Here are 6 crystals of space group P4mm, with their minimum direct gaps as calculated with WC using GPAW. Structural relaxation was done beforehand, with LDA. No calculation was needed for the mean atomic mass, which the formula determines.

```
crystal    minimum direct gap (eV)  mean atomic mass (u)
HfTiPb2O6                     2.72                  73.7
ZrTiGe2O6                     2.33                  38.0
Sr2ZrTiO6                     2.33                  41.0
Ba2ZrTiO6                     2.04                  51.0
ZrTiPb2O6                     1.94                  64.9
ZrTiSn2O6                     1.61                  47.3
```

HfTiPb2O6 tops the list for minimum direct gap with 2.72 eV, while ZrTiSn2O6 comes last with 1.61 eV. No clear pattern links minimum direct gap and mean atomic mass among these crystals.